Crystals that contain indium: band gap and volume per atom

This file holds band gap and volume per atom for 12 crystals that contain indium. The values come from PBE+D3(BJ) calculations run in the unnamed plane-wave code. Mean atomic mass comes from the chemical formula, not from the calculations.

```
crystal            band gap (eV)  volume per atom (Å³)  mean atomic mass (u)
InBi3Te3Se3 (R3m)            0.2                30.016                136.15
InCuI4 (R-3m)                0.0                31.565                114.33
Ga2In2Te3S (R3m)             0.4                30.096                 97.99
InSe (NiAs type)             0.0                25.030                 96.90
InSb3Se6 (R3m)               0.2                25.952                 95.39
GaInTeS (R3m)                0.3                27.823                 86.05
LiInBr4 (P3m1)               0.2                25.463                 73.56
InS (rock salt)              0.0                22.201                 73.44
InS (NiAs type)              0.0                22.197                 73.44
In2PN (P-6m2)                0.0                24.360                 68.66
In2CdSnO4 (P-3m1)            0.0                17.195                 65.59
AlInSeS (P3m1)               1.2                25.044                 63.21
```

Among these crystals, the volume per atom of InCuI4 is largest, at 31.565 Å³. The volume per atom of In2CdSnO4 is smallest, at 17.195 Å³. In most cases, the volume per atom is larger where the mean atomic mass is higher. This is a tendency, not a rule.

Compare InS (NiAs type) and AlInSeS. InS (NiAs type) has the higher mean atomic mass, 73.44 u against 63.21 u. But its volume per atom is smaller, 22.197 Å³ against 25.044 Å³. 3 crystals in the table contain tellurium. Their mean volume per atom is 29.312 Å³, against 24.334 Å³ for the rest.